Calculations with PBE in GPAW 26.7.0 give the minimum direct gap and formation energy of the 12 crystals of four elements shown in the table. The column for mean atomic mass reflects the formula alone, not the calculations.

| crystal | mean atomic mass (u) | minimum direct gap (eV) | formation energy (eV/atom) |
|---|---|---|---|
| ScBe2N2Cl (P-6m2) | 21.1 | 1.13 | -1.08 |
| In4Te2SeS (Cm) | 103.2 | 0.56 | -0.35 |
| Zn3CdHgSe5 (Imm2) | 90.4 | 0.42 | -0.59 |
| Li2ZnSnS4 (I-4) | 40.8 | 2.14 | -0.92 |
| ZrHfSi2O8 (I-4) | 37.8 | 4.44 | -3.02 |
| Ba2ScTaS6 (R-3) | 69.3 | 0.77 | -1.70 |
| Nb2MnCoSb2 (R3m) | 90.5 | 0.30 | -0.33 |
| Na3VH6O7 (R3) | 14.0 | 3.91 | -1.55 |
| SiGePbO6 (P2) | 44.9 | 1.61 | -1.54 |
| Al2Tl2SO3 (R-3m) | 67.8 | 1.88 | -1.72 |
| Ba2Sn3PbO9 (P4/mmm) | 65.5 | 1.30 | -1.89 |
| NaAgGeS3 (P2_1) | 49.9 | 1.30 | -0.54 |

ZrHfSi2O8 has the largest minimum direct gap in the table, at 4.44 eV, and Nb2MnCoSb2 the smallest, at 0.30 eV. In most cases the minimum direct gap is smaller where the mean atomic mass is higher. The tendency does not hold for Al2Tl2SO3 and ScBe2N2Cl: the mean atomic mass of Al2Tl2SO3 is higher (67.8 u against 21.1 u), while its minimum direct gap is larger (1.88 eV against 1.13 eV).